# Band gaps across crystals of two elements

I ran HSE06 calculations in the unnamed plane-wave code on 13 crystals of two elements, and the table below collects their band gaps. Mean atomic masses come from the chemical formulas and are not part of the computed results.

| crystal | structure | band gap (eV) | mean atomic mass (u) |
|---|---|---|---|
| NaBr | rock salt | 5.34 | 51 |
| CdSe | wurtzite | 1.55 | 96 |
| CaS | rock salt | 3.41 | 36 |
| BP | P6_3/mmc | 1.32 | 21 |
| SrTe | rock salt | 2.49 | 108 |
| HfO2 | P2_1/c | 5.69 | 70 |
| KF | CsCl type | 8.60 | 29 |
| Ga2O3 | C2/m | 4.17 | 37 |
| NaH | rock salt | 4.85 | 12 |
| SrF2 | fluorite | 9.00 | 42 |
| MgSe | zinc blende | 3.63 | 52 |
| BeTe | zinc blende | 2.66 | 68 |
| Si3Ge | P-4m2 | 0.95 | 39 |

SrF2 has the largest band gap here (9.00 eV), while Si3Ge has the smallest (0.95 eV). Across this table, knowing the band gap says little about the mean atomic mass.